This entry covers 12 crystals that contain copper. Their maximum atomic spin moments come from vdW-DF calculations run in SIESTA. Each crystal structure had first been relaxed with PBEsol, and these calculations build on that. Keep in mind that the mean atomic mass comes straight from the formula, not from the calculations.

```
crystal      structure  max. spin moment of an atom (μB)  mean atomic mass (u)
AlCoCuRu          P4mm                               0.9                    63
Ta4Co6CuRh          Cm                               0.8                   104
Al2Co5Cu3           Pm                               1.6                    54
Sr2Cu3Br2O4     I4/mmm                               0.0                    54
Co2Cu2Ag          R-3m                               1.6                    71
NiCu             P-6m2                               0.6                    61
AlCo3Cu           P2/m                               1.5                    53
CoCu3             Pmm2                               1.4                    62
Ta4Co6CuRu          Cm                               0.7                   104
CoNi2Cu2           R3m                               1.5                    61
Al2CoCu7            Pm                               0.8                    56
MgZnCu2O4           Pm                               0.1                    35
```

The 9 crystals that contain cobalt have a mean maximum atomic spin moment of 1.2 μB, the others one of 0.2 μB. Sorting the crystals by maximum atomic spin moment does not bring any clear order into the mean atomic mass.